# Computed change in volume per atom, distance to the site's neighbours and substitution energy across point defects in crystals that contain chromium

We report the change in volume per atom, distance to the site's neighbours and substitution energy of 10 point defects in crystals that contain chromium, calculated at the PET-OMat-S level with UPET.

| crystal | crystal structure | defect | change in volume (%) | mean distance to neighbours (Å) | substitution energy (eV) |
|---|---|---|---|---|---|
| CrH2 | fluorite | Zr-doped, cell of 24 atoms | 6.24 | 2.04 | -1.6 |
| CrCuS2 | R3m | Te-doped, cell of 28 atoms | 2.96 | 2.55 | 1.4 |
| TiCrP | P-62m | Nb-doped, cell of 27 atoms | 2.60 | 2.71 | 0.7 |
| Cr2CdS4 | spinel | Sb-doped, cell of 28 atoms | 1.99 | 2.61 | 1.9 |
| NaCrS2 | R-3m | P-doped, cell of 28 atoms | 0.24 | 2.38 | 1.9 |
| TaV4Cr | F-43m | Nb-doped, cell of 24 atoms | 0.15 | 2.94 | 0.2 |
| CrW2MoN4 | P-3m1 | V-doped, cell of 32 atoms | -0.03 | 2.13 | -1.1 |
| NbCr2 | cubic Laves | Ta-doped, cell of 24 atoms | -0.14 | 2.91 | -0.3 |
| CrCuSnS4 | Imma | Hf-doped, cell of 28 atoms | -0.60 | 2.54 | -3.3 |
| Cr2S3 | R-3 | P-doped, cell of 30 atoms | -0.89 | 2.37 | 1.2 |

Across these crystals, substitution energy does not follow change in volume per atom in any evident way. The largest change in volume per atom in the table belongs to Zr-doped CrH2 (6.24 %), the smallest to P-doped Cr2S3 (-0.89 %).